## Summary of computed density of states near the Fermi level, mean nearest-neighbour distance and density for crystals that contain tungsten

We calculated the density of states near the Fermi level, mean nearest-neighbour distance and density of 10 crystals that contain tungsten with r2SCAN as implemented in GPAW, and the values are collected in the table. Unlike the other columns, the mean atomic mass was derived from the chemical formula rather than from the calculations.

| crystal | DOS within 0.2 eV of the Fermi level (states/eV per atom) | mean nearest-neighbour distance (Å) | density (g/cm³) | mean atomic mass (u) |
|---|---|---|---|---|
| PtW3 (Pm-3n) | 0.9 | 2.58 | 19.69 | 186.7 |
| TaW3 (Cu3Au type) | 1.3 | 2.88 | 18.05 | 183.1 |
| W2C (P-31m) | 0.5 | 2.10 | 16.86 | 126.6 |
| Rh6WMo (P-6m2) | 0.8 | 2.69 | 13.12 | 112.2 |
| WMoC2 (R-3m) | 0.6 | 2.18 | 12.14 | 76.0 |
| TiW (R-3m) | 1.4 | 2.85 | 11.65 | 115.9 |
| NbWC2 (Pmm2) | 0.6 | 2.21 | 11.39 | 75.2 |
| WMo2C3 (P-6m2) | 0.2 | 2.19 | 11.01 | 68.6 |
| TiWCN (R3m) | 0.3 | 2.13 | 10.63 | 64.4 |
| V3WSi2Ge2 (Pm) | 0.6 | 2.53 | 7.89 | 67.3 |

The highest density in the set belonged to PtW3, at 19.69 g/cm³, while V3WSi2Ge2 had the lowest density, at 7.89 g/cm³. A tendency was seen for the density to be higher in crystals with a higher mean atomic mass. Compared with Rh6WMo, TiW had a higher mean atomic mass (115.9 u against 112.2 u) but a lower density (11.65 g/cm³ against 13.12 g/cm³), contrary to the trend. The volume per atom of TiW is 16.513 Å³, against 14.198 Å³ for Rh6WMo. This larger volume makes TiW the less dense crystal even though its atoms are heavier.